**Crystals of space group I-4: density and mean nearest-neighbour distance**

Using PET-OMat-S in UPET, we calculated the density and mean nearest-neighbour distance of 12 crystals of space group I-4, and the results are listed below. The mean atomic mass is not a calculated result. It follows directly from the formula.

```
crystal	mean atomic mass (u)	density (g/cm³)	mean nearest-neighbour distance (Å)
ZnGa2Te4	102.2	5.348	2.677
CaLa4HgSe8	102.0	6.309	2.965
CuAgHgSnSe4	100.8	6.154	2.519
MgCu2SnTe4	97.6	5.281	2.655
CaLa4CdSe8	95.7	5.963	2.950
CaLa4ZnSe8	92.3	5.800	2.871
GaInCdSe4	87.5	5.106	2.519
InTlAg2S4	82.9	5.328	2.536
ScHf2TaO8	59.2	8.800	2.008
Fe3P	49.6	7.396	2.258
CdCu2SiS4	49.5	4.189	2.256
Si5Ge2C	37.2	3.444	2.117
```

For mean nearest-neighbour distance, the extremes are CaLa4HgSe8 (2.965 Å), with the largest value, and ScHf2TaO8 (2.008 Å), with the smallest value. There is a general tendency for the mean nearest-neighbour distance to be larger in crystals whose mean atomic mass is higher.

Counterexample: CuAgHgSnSe4, mean atomic mass 100.8 u, mean nearest-neighbour distance 2.519 Å, against CaLa4ZnSe8, mean atomic mass 92.3 u, mean nearest-neighbour distance 2.871 Å. The mean atomic mass is higher for CuAgHgSnSe4, the mean nearest-neighbour distance smaller. Moving one element down its group gives the series CaLa4ZnSe8 2.871 Å, CaLa4CdSe8 2.950 Å, CaLa4HgSe8 2.965 Å. The mean nearest-neighbour distance increases at each step.